Here are 7 crystals that contain nitrogen. We calculated their minimum direct gap and effective hole mass with WC, using FLEUR. Before these runs, the structures had already been relaxed, using r2SCAN.

| crystal | structure | minimum direct gap (eV) | hole mass (mₑ) |
|---|---|---|---|
| YSc2InN4 | I-4m2 | 0.717 | 0.3 |
| CuBiNF | P3m1 | 0.743 | 2.4 |
| AlIn2N3 | Immm | 1.098 | 0.5 |
| ScInN2 | R3m | 1.265 | 0.9 |
| YSc2GaN4 | R-3m | 1.395 | 0.6 |
| Sc2AlN3 | Immm | 1.537 | 0.4 |
| YGaN2 | R-3m | 1.806 | 0.7 |

In this set of crystals, the minimum direct gap and the effective hole mass don't show a clear connection. There are 4 crystals here that contain scandium. On average their effective hole mass is 0.6 mₑ, against 1.2 mₑ for the remaining ones. Which crystal has the largest effective hole mass? That's CuBiNF, at 2.4 mₑ. The smallest belongs to YSc2InN4, at 0.3 mₑ.